## Degree of spin polarisation near the Fermi level, density of states near the Fermi level and maximum atomic spin moment for a set of crystals of space group Pmmn

For 7 crystals of space group Pmmn, the table shows the degree of spin polarisation near the Fermi level, density of states near the Fermi level and maximum atomic spin moment. These were obtained from PBEsol calculations in Quantum ESPRESSO. Unlike the other columns, the mean atomic mass comes from the formula alone.

| crystal | degree of spin polarisation (%) | DOS within 0.2 eV of the Fermi level (states/eV per atom) | max. spin moment of an atom (μB) | mean atomic mass (u) |
|---|---|---|---|---|
| NiPt | 61 | 1.47 | 0.790 | 126.89 |
| CoNi | 73 | 1.04 | 1.753 | 58.81 |
| FeNi3 | 61 | 0.86 | 2.757 | 57.98 |
| FeNi | 57 | 0.85 | 2.546 | 57.27 |
| NiPd | 80 | 1.56 | 0.842 | 82.56 |
| Co3Ag | 73 | 1.08 | 1.817 | 71.17 |
| CoPd | 76 | 1.09 | 1.937 | 82.68 |

The table shows an inverse link. A higher density of states near the Fermi level mostly comes with a smaller maximum atomic spin moment. CoPd does not fit the pattern when set beside CoNi. Its density of states near the Fermi level is higher (1.09 states/eV per atom against 1.04 states/eV per atom). Its maximum atomic spin moment is larger (1.937 μB against 1.753 μB). The maximum atomic spin moment is largest for FeNi3, with 2.757 μB. It is smallest for NiPt, with 0.790 μB.